We calculated the Poisson's ratio and volume per atom of 16 crystals of space group Cm that contain nitrogen. The calculations used PBEsol and were run in the unnamed code. Whether every crystal in this list can be made is not shown by these calculations. Some are known only on paper.

```
crystal	Poisson's ratio	volume per atom (Å³)
AlGa3PN3	0.27	13.09
AlGa3P2N2	0.26	15.23
Sc3AlGaN5	0.23	10.30
Sc3Ga2InN6	0.27	10.80
ScInN2	0.36	14.71
ScAl2In3N6	0.32	13.45
Na2LiSc3N3Cl3	0.24	15.34
TaW2CN2	0.23	10.31
ScAlIn2N4	0.33	13.77
NbW2CN2	0.23	10.31
CuAg2Se2C3SN3	0.38	21.47
Sc3AlGaInN6	0.25	10.65
B6PN5	0.14	6.77
Sc2AlIn2N5	0.25	11.18
Al4GaInN6	0.27	11.36
YSc4InN6	0.23	11.93
```

Of all crystals in the table, CuAg2Se2C3SN3 has the largest volume per atom and B6PN5 the smallest. Crystals with a larger volume per atom mostly have a higher Poisson's ratio as well. Na2LiSc3N3Cl3 and AlGa3PN3 break the tendency. With 15.34 Å³, Na2LiSc3N3Cl3 has a larger volume per atom than AlGa3PN3, which has 13.09 Å³. Yet the Poisson's ratio of Na2LiSc3N3Cl3, 0.24, is lower than that of AlGa3PN3, 0.27.